## Calculated values of density of states near the Fermi level, mean nearest-neighbour distance, formation energy and density for crystals that contain aluminium

Calculations with PBEsol, performed in GPAW 26.7.0, yield the density of states near the Fermi level, mean nearest-neighbour distance, formation energy and density of the 11 crystals that contain aluminium listed below.

```
crystal               DOS within 0.2 eV of the Fermi level (states/eV per atom)  mean nearest-neighbour distance (Å)  formation energy (eV/atom)  density (g/cm³)
Al7Ag (Cmmm)                                                               0.33                               2.8075                       −0.01            3.772
Al4Co (I4/m)                                                               0.47                               2.6445                       −0.17            3.977
Al2Cu (Immm)                                                               0.34                               2.6771                       −0.07            4.534
TiAlMoC (P-3m1)                                                            0.31                               2.2620                       −0.51            5.706
Al4CoNi3 (Pm)                                                              0.41                               2.4100                       −0.53            5.951
AlAuTeSe (P4/nmm)                                                          0.27                               2.6075                       −0.17            7.972
Ti2Al2RhRu3 (P4/mmm)                                                       0.34                               2.5764                       −0.76            8.362
Al2CuIr (P6_3mc)                                                           0.40                               2.4970                       −0.51            8.877
Al3CuPtIr (P4mm)                                                           0.32                               2.5935                       −0.68           10.829
AlCuPt (P3m1)                                                              0.44                               2.5499                       −0.34           11.373
Al2Cu2Ag2Au3 (P3m1)                                                        0.28                               2.6340                       −0.16           11.895
```

Of all crystals listed, Al7Ag has the highest formation energy (−0.01 eV/atom) and Ti2Al2RhRu3 the lowest (−0.76 eV/atom). The mean nearest-neighbour distance and the formation energy tend to rise together across the table. A counterexample is provided by Ti2Al2RhRu3 and TiAlMoC. The mean nearest-neighbour distance is 2.5764 Å for Ti2Al2RhRu3 and 2.2620 Å for TiAlMoC, so that of Ti2Al2RhRu3 is larger. The formation energy is −0.76 eV/atom for Ti2Al2RhRu3 and −0.51 eV/atom for TiAlMoC, so that of Ti2Al2RhRu3 is lower. For AlAuTeSe and Al3CuPtIr, nearly equal values of mean nearest-neighbour distance (2.6075 Å, 2.5935 Å) are accompanied by clearly different values of formation energy (−0.17 eV/atom, −0.68 eV/atom).